**Elastic constant C44 and lattice parameter a of crystals of space group Pm-3m that contain carbon**

For 7 crystals of space group Pm-3m that contain carbon, the elastic constant C44 and lattice parameter a given below were calculated with PET-OMat-S using UPET.

| crystal | C44 (GPa) | a (Å) |
|---|---|---|
| Sc3InC | 81.09 | 4.556 |
| Sc3TlC | 80.21 | 4.556 |
| Sc3AlC | 78.74 | 4.511 |
| Sc3GaC | 78.09 | 4.484 |
| Co4C | 62.94 | 3.714 |
| Re3SnC | 36.79 | 4.160 |
| Pd4C | 28.83 | 4.123 |

Down the group the lattice parameter a neither rises nor falls steadily: Sc3AlC 4.511 Å, Sc3GaC 4.484 Å, Sc3InC 4.556 Å, Sc3TlC 4.556 Å. A higher elastic constant C44 tends to go with a larger lattice parameter a. The tendency does not hold for Co4C and Re3SnC: the elastic constant C44 of Co4C is higher (62.94 GPa against 36.79 GPa), while its lattice parameter a is smaller (3.714 Å against 4.160 Å). The lattice parameter a averages 4.527 Å among the 4 crystals that contain scandium and 3.999 Å among the rest.